None of the numbers below were measured. The ionisation energy, electron affinity and band gap of these 9 single layers were calculated with PBEsol in Quantum ESPRESSO.

```
crystal,ionisation energy (eV),electron affinity (eV),band gap (eV)
VCrCl6,5.785,5.77,0.0
BSb,4.569,4.24,0.3
CoPS4,5.719,4.91,0.8
Tl2Se,4.352,3.28,1.1
Zr3Cl4F2,4.053,2.93,1.1
Y2MgH8,6.715,4.05,2.7
MgHgCl4,7.515,4.75,2.8
CaMg2I6,6.433,2.83,3.6
MgAl2H8,7.740,3.27,4.5
```

Here electron affinity and band gap pull in opposite directions. Where the electron affinity is larger, the band gap is usually smaller. MgHgCl4 and Tl2Se go against this trend. MgHgCl4 has the larger electron affinity (4.75 eV against 3.28 eV), yet its band gap is larger, at 2.8 eV against 1.1 eV. Averaged over the 4 crystals that contain magnesium, the band gap is 3.4 eV. Averaged over all the others, it is 0.7 eV.